Table: band gap, maximum zone-centre phonon frequency without LO shift and minimum optical phonon frequency of crystals that contain silicon

Below are 14 crystals that contain silicon. Their band gap, maximum zone-centre phonon frequency without LO shift and minimum optical phonon frequency come from calculations with WC, run in SIESTA.

| crystal | structure | band gap (eV) | max. phonon at Γ, no LO shift (cm⁻¹) | min. optical phonon at Γ (cm⁻¹) |
|---|---|---|---|---|
| SiGe2C | Pmm2 | 0.0 | 760.67 | 129 |
| Si2GeSn | P3m1 | 0.0 | 436.21 | 59 |
| PtSi | P2_13 | 0.0 | 312.99 | 48 |
| Si4GeC3 | P-43m | 0.0 | 663.28 | 198 |
| ZrNiSi2 | P4/mmm | 0.0 | 374.13 | -77 |
| NbSi | Cmmm | 0.0 | 406.86 | -87 |
| SiPb2O4 | I4/mmm | 1.4 | 639.54 | 63 |
| Ba2TiSiO6 | Fm-3m | 2.3 | 709.47 | 156 |
| SiGeO4 | Cmmm | 2.5 | 868.75 | 141 |
| Si3N4 | I-43d | 3.9 | 921.58 | 270 |
| Si3N4 | P6_3/m | 4.0 | 1040.25 | 174 |
| Ca2SiO4 | I4/mmm | 4.3 | 756.18 | 204 |
| Mg2SiO4 | spinel | 4.7 | 792.22 | 198 |
| SiO2 | rutile | 5.2 | 930.29 | 199 |

Compare the columns for maximum zone-centre phonon frequency without LO shift and band gap. Where the maximum zone-centre phonon frequency without LO shift is higher, the band gap is mostly larger too. SiGe2C and SiPb2O4 go against this tendency. SiGe2C has the higher maximum zone-centre phonon frequency without LO shift of the two (760.67 cm⁻¹ and 639.54 cm⁻¹), but its band gap of 0.0 eV is smaller than that of SiPb2O4, which is 1.4 eV. SiGeO4 and Ca2SiO4 also go against the tendency. With 868.75 cm⁻¹, the maximum zone-centre phonon frequency without LO shift of SiGeO4 is higher than the 756.18 cm⁻¹ of Ca2SiO4. Its band gap, however, is smaller, at 2.5 eV compared with 4.3 eV. The 6 crystals that contain oxygen have a mean band gap of 3.4 eV. For the rest, the mean is 1.0 eV.

As a rule, a band gap from WC is smaller than the measured band gap. A negative value in this phonon table is not a real frequency. It is an imaginary one, and its presence tells us the structure is not stable in this form.